# Density, formation energy and mean nearest-neighbour distance for a set of crystals that contain niobium

Below are the density, formation energy and mean nearest-neighbour distance for 8 crystals that contain niobium, calculated with PET-OMAD-S as implemented in UPET 0.3.1.

| crystal | density (g/cm³) | formation energy (eV/atom) | mean nearest-neighbour distance (Å) |
|---|---|---|---|
| Sc3NbN4 (Pm-3m) | 5.47 | −1.94 | 2.21 |
| Ta5NbN6 (Cm) | 13.29 | −1.32 | 2.08 |
| Ba3Nb4Pb3S16 (C2/m) | 4.53 | −1.05 | 2.42 |
| Ta6NbC7 (Immm) | 13.67 | −0.68 | 2.21 |
| Ti6TaNbSi8 (Cmmm) | 5.60 | −0.55 | 2.58 |
| TiNb3H8 (Pm-3m) | 6.16 | −0.40 | 1.92 |
| NbSiC2 (R3m) | 4.95 | 0.11 | 1.95 |
| NbAg (CsCl type) | 9.57 | 0.53 | 2.83 |

NbAg has the largest mean nearest-neighbour distance in the table at 2.83 Å, while TiNb3H8 has the smallest at 1.92 Å. Sorting by mean nearest-neighbour distance tells little about the formation energy here, as the two do not appear to be related.